### Crystals of space group Cmmm, calculated mean nearest-neighbour distances

For 13 crystals of space group Cmmm, the mean nearest-neighbour distances were calculated with r2SCAN, using GPAW 26.7.0. The values are given in the table below. Unlike the other columns, the mean atomic mass was not calculated but derived from the formula.

| crystal | mean atomic mass (u) | mean nearest-neighbour distance (Å) |
|---|---|---|
| RuGeO4 | 39.6 | 1.911 |
| MgZn4CdO6 | 41.2 | 2.099 |
| Y3NbO7 | 42.9 | 2.087 |
| Al2Mo | 50.0 | 2.616 |
| TaNbO4 | 56.3 | 2.008 |
| Mg3ZnSe4 | 56.8 | 2.700 |
| Ta2CuO6 | 57.9 | 1.948 |
| Al3Cu2Ir | 66.7 | 2.560 |
| AgMo | 101.9 | 2.647 |
| Ta3WSe8 | 113.2 | 2.519 |
| ZnCd3Te4 | 114.1 | 2.835 |
| TiTa3 | 147.7 | 2.849 |
| TaNb3W4 | 149.4 | 2.751 |

As a rule, the crystals with the higher mean atomic mass are also those with the larger mean nearest-neighbour distance. An exception is found in Ta3WSe8 and Mg3ZnSe4: Ta3WSe8 has the higher mean atomic mass of the two (113.2 u against 56.8 u), yet its mean nearest-neighbour distance is smaller than that of Mg3ZnSe4 (2.519 Å against 2.700 Å). Mg3ZnSe4 (mean atomic mass 56.8 u, mean nearest-neighbour distance 2.700 Å) and Ta2CuO6 (mean atomic mass 57.9 u, mean nearest-neighbour distance 1.948 Å) agree closely in the first property but not in the second.